Calculated data: density of states near the Fermi level, change in volume per atom and distance to the site's neighbours of 10 point defects in crystals that contain copper. Method: r2SCAN+D3(BJ). Program: unnamed code.

| crystal | crystal structure | defect | DOS within 0.4 eV of the Fermi level (states/eV per atom) | change in volume (%) | mean distance to neighbours (Å) |
|---|---|---|---|---|---|
| Y3ScCu4 | Im-3m | Ca-doped, cell of 32 atoms | 0.64 | 1.4 | 3.120 |
| Ti3Ta3Cu2Ru4 | P-3m1 | 16.7% Sc | 0.48 | 1.0 | 2.889 |
| SrCu5 | P6/mmm | 25% Zr | 0.47 | −3.5 | 3.054 |
| CuAuSn2 | P312 | 16.7% Ag | 0.33 | 1.7 | 2.840 |
| Cu4O3 | I4_1/amd | 16.7% N | 0.32 | −0.9 | 1.865 |
| Al4CuPt | R-3m | Ge-doped, cell of 24 atoms | 0.32 | 0.0 | 2.506 |
| Al4Cu15 | P4/mmm | 25% Zn | 0.28 | −0.3 | 2.550 |
| CaCu2O3 | Pmmn | Cl-doped, cell of 48 atoms | 0.26 | 2.3 | 2.127 |
| SrCu4As2 | R-3m | Se-doped, cell of 28 atoms | 0.20 | 0.3 | 2.487 |
| AlCuSnO4 | Imma | 12.5% N | 0.17 | −0.1 | 1.861 |

Ca-doped Y3ScCu4 has the highest density of states near the Fermi level in the table, 0.64 states/eV per atom. AlCuSnO4 with 12.5% N has the lowest density of states near the Fermi level, 0.17 states/eV per atom. A larger distance to the site's neighbours mostly goes with a higher density of states near the Fermi level in this table. Compare Se-doped SrCu4As2 with Cu4O3 with 16.7% N. Se-doped SrCu4As2 has the larger distance to the site's neighbours (2.487 Å against 1.865 Å), but its density of states near the Fermi level is lower (0.20 states/eV per atom against 0.32 states/eV per atom). Mean density of states near the Fermi level: 0.25 states/eV per atom for the 3 crystals that contain oxygen, 0.39 states/eV per atom for the rest.